Crystals that contain lithium and their band gap and formation energy

Calculations with PBE in GPAW provide the band gap and formation energy of 8 crystals that contain lithium, which are given in the table below. The column with the mean atomic mass requires no calculation, since it is determined by the formula alone.

```
crystal,structure,band gap (eV),mean atomic mass (u),formation energy (eV/atom)
NaLiTe,P4/nmm,2.26,52.5,-1.0004
Li2GeSeS2,Cc,1.91,38.3,-0.8605
BaLiPdH3,P6_3/mmc,1.29,42.3,-0.4449
Li3LaSbP,P3m1,0.37,52.1,-0.9325
Li6In5Sn,P3m1,0.00,61.2,-0.2487
LiGa2Pd,Heusler,0.00,63.2,-0.5271
LiZnB2,P-6m2,0.00,23.5,0.1283
LiMn2S4,spinel,0.00,35.0,-0.7539
```

As the band gap increases, the formation energy mostly decreases. An exception is BaLiPdH3. Its band gap of 1.29 eV exceeds the 0.00 eV of LiMn2S4, but its formation energy, -0.4449 eV/atom, is higher than that of LiMn2S4, -0.7539 eV/atom. As is usual for PBE, the calculated band gaps are expected to be smaller than measured values.